Crystals of space group Fmmm: band gaps

For 10 crystals of space group Fmmm we have calculated the band gaps with HSE06, using VASP 6.6.1, and the results are collected in the following table. Before these calculations were made, the structures were relaxed with PBEsol, a different method. One column stands apart: the mean atomic mass is fixed by the formula and is not a result of the calculations. It should be kept in mind that such calculations say nothing about whether each of these crystals can actually be made. Some of them exist only on paper.

| crystal | mean atomic mass (u) | band gap (eV) |
|---|---|---|
| Pb5Te3S2 | 148.29 | 0.76 |
| BaAl4 | 49.05 | 0.00 |
| Pb5Se3S2 | 133.70 | 0.74 |
| Rb2Ni3S4 | 52.81 | 2.28 |
| SiSn | 73.40 | 0.00 |
| Ba2Hf2S3O3 | 77.58 | 1.76 |
| HgBi2 | 206.18 | 0.00 |
| Hf2Te2HF3 | 83.77 | 0.49 |
| Hf2Te2H3F | 79.28 | 0.00 |
| CsCdI2Br | 115.80 | 2.35 |

For the crystals at hand, the mean atomic mass does not follow the band gap in any recognisable way. Among the 4 crystals that contain sulfur, the mean band gap is 1.39 eV. The remaining crystals have a mean of 0.47 eV.